The table lists the density of states near the Fermi level, work function and maximum atomic spin moment of 19 films with (001) faces that contain cobalt. The values were calculated with PBE in GPAW.

| crystal | crystal structure | film | DOS within 0.2 eV of the Fermi level (states/eV per atom) | work function (eV) | max. spin moment of an atom (μB) |
|---|---|---|---|---|---|
| Al2CoNi(001) | Cmcm | 6.1 Å | 0.573 | 4.81 | 0.000 |
| CoAs(001) | Pnma | 5.9 Å | 0.602 | 4.87 | 0.000 |
| Fe2CoRh(001) | Cmcm | 6.2 Å | 0.720 | 4.80 | 3.033 |
| CoCu2(001) | I4/mmm | 16.9 Å | 0.855 | 4.55 | 1.687 |
| CoNiH2(001) | – | 7 Å, Co at the surface | 0.863 | 4.77 | 1.389 |
| Fe5Co2(001) | – | 10 Å, Co at the surface | 1.005 | 4.10 | 2.528 |
| Fe2CoNi2(001) | – | 13 Å, Co at the surface | 1.018 | 4.28 | 2.697 |
| FeCo4(001) | Immm | 18.9 Å | 1.036 | 4.43 | 2.615 |
| FeCoMo(001) | – | 12 Å, Mo at the surface | 1.130 | 5.38 | 2.510 |
| Co2Pd3(001) | – | 10 Å, Co at the surface | 1.186 | 4.34 | 2.093 |
| Co2Ir(001) | C2/c | 4.2 Å | 1.199 | 5.12 | 1.877 |
| Fe2Co5(001) | – | 12 Å, Fe at the surface | 1.212 | 4.71 | 2.758 |
| CoNiPt(001) | – | 13 Å, Pt at the surface | 1.239 | 5.00 | 1.943 |
| Co5Ni2(001) | – | 12 Å, Ni at the surface | 1.267 | 4.79 | 1.768 |
| Co4Ir(001) | C2/m | 10.7 Å | 1.363 | 4.44 | 1.861 |
| Co(001) | Fd-3m | 6.0 Å | 1.371 | 3.36 | 1.866 |
| FeCoRu(001) | – | 12 Å, Ru at the surface | 1.415 | 5.32 | 2.519 |
| Co3Ir2(001) | Immm | 12.9 Å | 1.444 | 4.86 | 1.756 |
| Co2Ru3(001) | – | 10 Å, Co at the surface | 1.645 | 4.36 | 1.469 |

Among these crystals, the work function is largest for FeCoMo(001) and smallest for Co(001). The values are 5.38 eV and 3.36 eV. The work function does not follow the maximum atomic spin moment in any clear way here. A similar maximum atomic spin moment does not mean a similar work function. Co2Ir(001) and Co(001) have a maximum atomic spin moment of 1.877 μB and 1.866 μB, but a work function of 5.12 eV and 3.36 eV.